Using SIESTA 5.4.2 with LDA, the maximum atomic spin moment and density of states near the Fermi level were calculated for 10 films that contain aluminium, and the results are gathered in the table. The structures used here come from a prior relaxation with PBE.

```
crystal        crystal structure                    film  max. spin moment of an atom (μB)  DOS within 0.2 eV of the Fermi level (states/eV per atom)
Al6CoIr5(010)               Cmmm                  19.1 Å                             0.000                                                      0.297
MnAlAu2(110)             Heusler                   6.8 Å                             4.114                                                      0.499
Al2CoCu(110)              P4/mmm                  12.2 Å                             0.008                                                      0.583
Al2CoPt(110)              P4/mmm                   4.2 Å                             0.000                                                      0.653
Mn2AlAs(100)                P2_1                  14.1 Å                             2.852                                                      0.793
Al2CoNi(110)              P4/mmm                   4.1 Å                             0.000                                                      0.803
MnAlNi(11-20)           P6_3/mmc                   8.3 Å                             3.332                                                      0.933
AlFe2Sn(110)                   –  8 Å, Sn at the surface                             2.192                                                      1.051
AlFe(110)                      –  8 Å, Al at the surface                             1.953                                                      1.085
TiAlFe2(110)                   –  8 Å, Ti at the surface                             1.325                                                      1.112
```

Mn2AlAs(100) and Al2CoNi(110) have nearly the same density of states near the Fermi level (0.793 states/eV per atom and 0.803 states/eV per atom), yet their maximum atomic spin moment values differ clearly, at 2.852 μB and 0.000 μB. Knowing the density of states near the Fermi level of a crystal here tells us little about its maximum atomic spin moment.